## Values of change in volume per atom, maximum gap near the Fermi level and distance to the site's neighbours in point defects in crystals that contain chlorine

For 15 point defects in crystals that contain chlorine, the table reports the change in volume per atom, maximum gap near the Fermi level and distance to the site's neighbours as calculated with PBE in Quantum ESPRESSO.

| crystal | crystal structure | defect | change in volume (%) | max. gap near the Fermi level (eV) | mean distance to neighbours (Å) |
|---|---|---|---|---|---|
| Rb3Mn2Cl7 | I4/mmm | 7.14% O | -4.215 | 0.6 | 1.8799 |
| CsCl | CsCl type | 12.5% Ba | -3.721 | 4.9 | 3.4660 |
| LuBi2ClO4 | P4/mmm | 25% Ti | -3.320 | 1.6 | 1.9466 |
| TlCl | rock salt | S-doped, cell of 32 atoms | -2.152 | 2.1 | 3.0870 |
| CsK3Cl4 | C2/m | Rb-doped, cell of 32 atoms | -1.133 | 4.9 | 3.3207 |
| K2PdCl6 | Fm-3m | O-doped, cell of 36 atoms | -1.098 | 0.8 | 1.9129 |
| SrClF | P4/nmm | La-doped, cell of 24 atoms | -0.691 | 5.4 | 2.5356 |
| Ca2NCl | P-3m1 | O-doped, cell of 36 atoms | -0.592 | 2.1 | 2.4712 |
| PbClF | P4/nmm | 25% In, −1.5% biaxial strain in the (001) plane | -0.515 | 1.2 | 2.4037 |
| RbCl | R-3m | S-doped, +1% biaxial strain in the (111) plane, cell of 32 atoms | 0.314 | 3.6 | 3.5040 |
| BaClF | P4/nmm | Br-doped, cell of 24 atoms | 1.174 | 5.3 | 3.4003 |
| Tl3Br2Cl | P-6m2 | Zn-doped, −2.4% biaxial strain in the (0001) plane, cell of 24 atoms | 1.281 | 2.3 | 2.9793 |
| ScAlCl6 | R-3 | Ge-doped, cell of 32 atoms | 1.660 | 1.5 | 2.4805 |
| Na4Br3Cl | Pm-3m | 16.7% Te | 3.803 | 2.7 | 3.1036 |
| Na4BrCl3 | Immm | 25% Mg, −0.75% biaxial strain in the (100) plane | 3.867 | 3.4 | 2.9328 |

A larger distance to the site's neighbours generally goes along with a larger maximum gap near the Fermi level in this table, although the trend is not strict. S-doped RbCl runs against this trend. Its distance to the site's neighbours is larger than that of La-doped SrClF (3.5040 Å against 2.5356 Å), yet its maximum gap near the Fermi level is smaller (3.6 eV against 5.4 eV). Of all entries, S-doped RbCl has the largest distance to the site's neighbours (3.5040 Å) and Rb3Mn2Cl7 with 7.14% O the smallest distance to the site's neighbours (1.8799 Å).